The values in the table are computed ones: the maximum gap near the Fermi level and outward shift of the neighbours of 13 sulfur vacancies, from PBE+D3(BJ) runs in VASP 6.6.1.

```
crystal,crystal structure,defect,max. gap near the Fermi level (eV),mean outward shift of neighbours (Å)
TiSnS4,P-3m1,"S vacancy (next to 3 Sn), cell of 23 atoms",0.301,-0.04
NbS2Cl2,C2/m,"S vacancy (site 2 of 2), cell of 29 atoms",1.268,-0.86
Mo2SeS3,Pmm2,"S vacancy (site 2 of 3), cell of 23 atoms",0.299,-0.03
As2S3,C2/m,"S vacancy (site 3 of 3), cell of 29 atoms",0.736,-0.11
Sb4SeS5,Cm,"S vacancy (site 2 of 5), cell of 29 atoms",0.225,-0.11
MoS2,P6_3/mmc,"S vacancy, cell of 23 atoms",0.231,-0.03
Ga3InSe3S,P3m1,"S vacancy, cell of 31 atoms",0.224,-0.11
HfSeS,P3m1,"S vacancy, cell of 26 atoms",0.882,0.32
Sb2SeSI2,Pmn2_1,"S vacancy, cell of 23 atoms",1.323,-0.17
SiSnSe2S2,Pm,"S vacancy (next to 2 Si and 1 Sn), cell of 23 atoms",0.382,-0.10
SnSeS,P3m1,"S vacancy (site 1 of 3), cell of 35 atoms",0.506,0.03
PtSn3S8,C2/m,"S vacancy (site 3 of 4), cell of 23 atoms",1.168,-0.09
WMoS4,R3m,"S vacancy (site 3 of 4), cell of 23 atoms",0.418,-0.04
```

We looked for a trend between the maximum gap near the Fermi level and the outward shift of the neighbours here and found none worth stating. Among these crystals, the S vacancy in Ga3InSe3S has the smallest maximum gap near the Fermi level, 0.224 eV, while the S vacancy in Sb2SeSI2 has the largest maximum gap near the Fermi level, 1.323 eV. The mean maximum gap near the Fermi level is 0.316 eV among the 3 crystals that contain molybdenum and 0.702 eV among the rest.